This memo covers 6 crystals that contain tellurium. For each, elastic constant C33, elastic constant C13 and band gap were calculated with WC, using SIESTA.

```
crystal,structure,C33 (GPa),C13 (GPa),band gap (eV)
AlAgTe2,I-42d,62,45.5,1.2
Zn2TeSe,P3m1,113,41.5,0.7
GeTe,R3m,72,35.5,0.5
ZnSnTeSe,P3m1,55,28.9,0.2
BaTiTe3,P6_3/mmc,75,25.7,0.0
In2HgTe4,I-42m,47,25.5,0.3
```

The band gap ranges from 0.0 eV for BaTiTe3 to 1.2 eV for AlAgTe2. Sorting by elastic constant C13 roughly sorts by band gap too. A higher elastic constant C13 mostly means a larger band gap. An exception: ZnSnTeSe has a higher elastic constant C13 than In2HgTe4 (28.9 GPa, 25.5 GPa), but a smaller band gap (0.2 eV, 0.3 eV).